Films that contain lead: mean nearest-neighbour distance, surface energy, work function and density of states near the Fermi level

Listed: 7 films that contain lead, with their mean nearest-neighbour distance, surface energy, work function and density of states near the Fermi level from PBE calculations in VASP 6.6.1.

```
crystal          crystal structure    film  mean nearest-neighbour distance (Å)  surface energy (J/m²)  work function (eV)  DOS within 0.2 eV of the Fermi level (states/eV per atom)
SiPb(10-10)               wurtzite   7.7 Å                                 2.70                  0.493               4.375                                                      0.128
PdPb2(101)                  I4/mcm   9.1 Å                                 2.88                  0.490               3.920                                                      0.589
GePb(110)              zinc blende   6.8 Å                                 2.80                  0.451               4.553                                                      0.429
AuSn2Pb2(100)                 Aea2  10.4 Å                                 2.87                  0.372               4.021                                                      0.489
GePb2C(10-10)               P6_3mc   7.1 Å                                 2.44                  0.352               4.245                                                      0.502
LaAl2Pb2(10-11)              P-3m1   7.3 Å                                 2.93                  0.329               3.926                                                      0.538
InPb(11-20)                   R-3m   7.0 Å                                 3.28                  0.325               3.777                                                      0.566
```

Work function and density of states near the Fermi level mostly run opposite: a larger work function usually means a lower density of states near the Fermi level. An exception: the work function of PdPb2(101) is larger than that of InPb(11-20) (3.920 eV against 3.777 eV), but its density of states near the Fermi level is higher (0.589 states/eV per atom against 0.566 states/eV per atom).